**Debye temperature and volume per atom, crystals that contain tungsten**

Below are Debye temperature and volume per atom of 14 crystals that contain tungsten. All values were calculated with PET-OMat-S in UPET 0.3.1.

```
crystal           elastic Debye temperature (K)  volume per atom (Å³)
VW3Si7Ge (Cm)                               565                  13.7
HfNbWC3 (P3m1)                              564                  11.4
TiCrWN3 (P3m1)                              493                   9.5
Nb2Co9W (R3m)                               486                  11.9
NbWSiC (Pmm2)                               435                  13.8
TaCo4Ir2W (Amm2)                            426                  13.0
Co3Ir3W2 (Amm2)                             420                  13.4
WSeO6 (P2_1)                                385                  13.6
PtIrW2 (Pmm2)                               373                  15.3
TaW5Mo2 (I4/mmm)                            350                  16.3
Nb2W3Mo2 (C2/m)                             350                  16.6
Al3Ru3W2 (P-6m2)                            330                  14.7
HfWSi (P3m1)                                260                  18.0
TiTaW2 (Cmm2)                               255                  16.8
```

Volume per atom tends to be smaller where Debye temperature is higher. VW3Si7Ge and Nb2Co9W go against this: VW3Si7Ge has the higher Debye temperature (565 K against 486 K) but the larger volume per atom (13.7 Å³ against 11.9 Å³). The same holds for NbWSiC and Co3Ir3W2, with 435 K and 420 K for Debye temperature, and 13.8 Å³ and 13.4 Å³ for volume per atom. So NbWSiC combines the higher Debye temperature with the larger volume per atom. The highest Debye temperature belongs to VW3Si7Ge (565 K), the lowest Debye temperature to TiTaW2 (255 K). These results do not tell whether every crystal here can be made, and some exist only on paper.